# Computed mean nearest-neighbour distance and minimum direct gap for crystals of two elements

For 11 crystals of two elements, the mean nearest-neighbour distance and minimum direct gap were calculated in SIESTA 5.4.2 with LDA, and the table collects the results.

| crystal | mean nearest-neighbour distance (Å) | minimum direct gap (eV) |
|---|---|---|
| PbTe (Cmcm) | 3.020 | 0.854 |
| ZrSe2 (P2_1/c) | 2.656 | 0.640 |
| In2S3 (R-3c) | 2.543 | 0.603 |
| CdS (wurtzite) | 2.486 | 1.229 |
| MgS (zinc blende) | 2.441 | 3.387 |
| Pb2O3 (Cmcm) | 2.250 | 0.906 |
| WO3 (ReO3 type) | 1.892 | 1.549 |
| Ta2O5 (C2/c) | 1.888 | 3.292 |
| Al2O3 (R-3) | 1.835 | 6.136 |
| WO3 (Pbca) | 1.809 | 1.198 |
| BN (wurtzite) | 1.554 | 8.384 |

For mean nearest-neighbour distance, the extremes were PbTe at 3.020 Å and BN at 1.554 Å. Crystals with a larger minimum direct gap mostly had a smaller mean nearest-neighbour distance. One exception was MgS: its minimum direct gap was larger than that of WO3 (Pbca) (3.387 eV against 1.198 eV), yet its mean nearest-neighbour distance was larger (2.441 Å against 1.809 Å).